The following data cover 12 single layers. Their mean nearest-neighbour distance and density of states near the Fermi level were calculated with PBE+D3(BJ), using VASP.

```
crystal    mean nearest-neighbour distance (Å)  DOS within 0.2 eV of the Fermi level (states/eV per atom)
Y2BBr2N                                  2.192                                                       0.34
NbSO                                     2.219                                                       1.20
ZnSiS3                                   2.307                                                       0.24
WS2                                      2.411                                                       0.22
TiCl3                                    2.415                                                       0.68
ScNbS4                                   2.464                                                       0.10
Ta2NiSe5                                 2.469                                                       0.21
ZrTaS4                                   2.488                                                       0.35
TaMoTe2S2                                2.530                                                       0.65
TiTeSe                                   2.612                                                       0.45
WMoTe4                                   2.741                                                       0.19
AlSb                                     2.785                                                       0.48
```

Within this set of crystals, the mean nearest-neighbour distance cannot be read off from the density of states near the Fermi level. The values of density of states near the Fermi level span the interval between ScNbS4, with 0.10 states/eV per atom, and NbSO, with 1.20 states/eV per atom.